**Calculated bulk modulus, effective hole mass and shear modulus of crystals of four elements**

These are my PBE results from VASP for 12 crystals of four elements, listing the bulk modulus, effective hole mass and shear modulus of each.

```
crystal,structure,bulk modulus (GPa),hole mass (mₑ),shear modulus (GPa)
Al4SbAsP2,Amm2,67.87,0.3,39
CsPbBr2Cl,P4/mmm,19.76,0.2,8
Mg2HgTe2Se,I-4m2,37.20,0.2,14
CdMoSnO6,P312,102.88,1.3,35
LiNbTeO6,R3,108.61,3.5,92
NaLiCu2O4,P-1,69.00,3.0,34
MgZn2HgS4,P3m1,59.96,0.4,23
ZnAl6SiN8,Pm,192.16,1.2,118
ZnCd2HgS4,P3m1,55.10,0.3,18
Ca6BiPCl6,P4/mmm,34.37,0.4,23
Bi4PClO4,C2/m,47.04,0.6,32
ScAlIn2N4,P3m1,138.92,0.4,57
```

Crystals with a higher shear modulus mostly have a larger effective hole mass as well, though not in every case. I'd point to Al4SbAsP2 and Bi4PClO4 as one exception. The shear modulus is 39 GPa for Al4SbAsP2 and 32 GPa for Bi4PClO4, while the effective hole mass is 0.3 mₑ for Al4SbAsP2 and 0.6 mₑ for Bi4PClO4, so the effective hole mass of Al4SbAsP2 is smaller despite its higher shear modulus. The 4 crystals that contain oxygen have a mean effective hole mass of 2.1 mₑ, the others one of 0.4 mₑ.